# Calculated shear modulus and formation energy of crystals of space group P-6m2

I used VASP with PBE+D3(BJ) to calculate the shear modulus and formation energy of 6 crystals of space group P-6m2, and the table lists the results.

```
crystal    shear modulus (GPa)  formation energy (eV/atom)
TaNbW2Se8                   36                       -0.68
HfTaSe4                     32                       -0.96
TiMoS4                      32                       -1.12
Mo3SnS8                     30                       -0.73
HfMoS4                      26                       -1.17
ZrMoS4                      24                       -1.15
```

As a tendency, the shear modulus and the formation energy rise together: the crystals whose shear modulus is higher are mostly those whose formation energy is higher. The tendency does not hold for TiMoS4 and Mo3SnS8. The shear modulus is 32 GPa for TiMoS4 and 30 GPa for Mo3SnS8, so it is higher for TiMoS4, whereas the formation energy of TiMoS4 (-1.12 eV/atom) is lower than that of Mo3SnS8 (-0.73 eV/atom).

No consistent trend in shear modulus appears along TiMoS4 32 GPa, ZrMoS4 24 GPa, HfMoS4 26 GPa, even though only one element changes down a group. Among these crystals, the shear modulus reaches its maximum of 36 GPa for TaNbW2Se8 and its minimum of 24 GPa for ZrMoS4.